The band gap, ionisation energy, maximum atomic spin moment and electron affinity of films that contain oxygen

Each of the 8 films that contain oxygen in this table comes with its band gap, ionisation energy, maximum atomic spin moment and electron affinity, as calculated with HSE06 in the unnamed plane-wave code.

| crystal | crystal structure | film | band gap (eV) | ionisation energy (eV) | max. spin moment of an atom (μB) | electron affinity (eV) |
|---|---|---|---|---|---|---|
| Mg4VO5(001) | I4/m | 8.5 Å | 1.6 | 2.8 | 2.399 | 1.259 |
| MgVO3(110) | Cmcm | 9.3 Å | 3.6 | 5.8 | 0.782 | 2.238 |
| Ba2CuP2O8(001) | C2/m | 13.2 Å | 3.6 | 6.7 | 0.768 | 3.020 |
| NiMoO4(110) | Cmcm | 14.1 Å | 3.1 | 6.3 | 1.756 | 3.278 |
| MoO2(311) | fluorite | 8.9 Å | 1.9 | 5.4 | 1.442 | 3.524 |
| CoAs2O6(10-11) | P-31m | 6.1 Å | 3.8 | 8.4 | 2.698 | 4.647 |
| Nb2Cu3O8(001) | P-1 | 17.3 Å | 3.0 | 8.6 | 0.761 | 5.662 |
| CuWO4(001) | P2/c | 10.0 Å | 3.0 | 8.7 | 0.771 | 5.696 |

No crystal in the table exceeds the electron affinity of CuWO4(001), at 5.696 eV, and none falls below that of Mg4VO5(001), at 1.259 eV. A higher ionisation energy mostly comes with a larger electron affinity. Compare Ba2CuP2O8(001) with MoO2(311). Ba2CuP2O8(001) has a higher ionisation energy, 6.7 eV against 5.4 eV, and still its electron affinity, at 3.020 eV, is smaller than that of MoO2(311), at 3.524 eV. The 3 crystals that contain copper have a mean electron affinity of 4.793 eV, compared with 2.989 eV for the rest.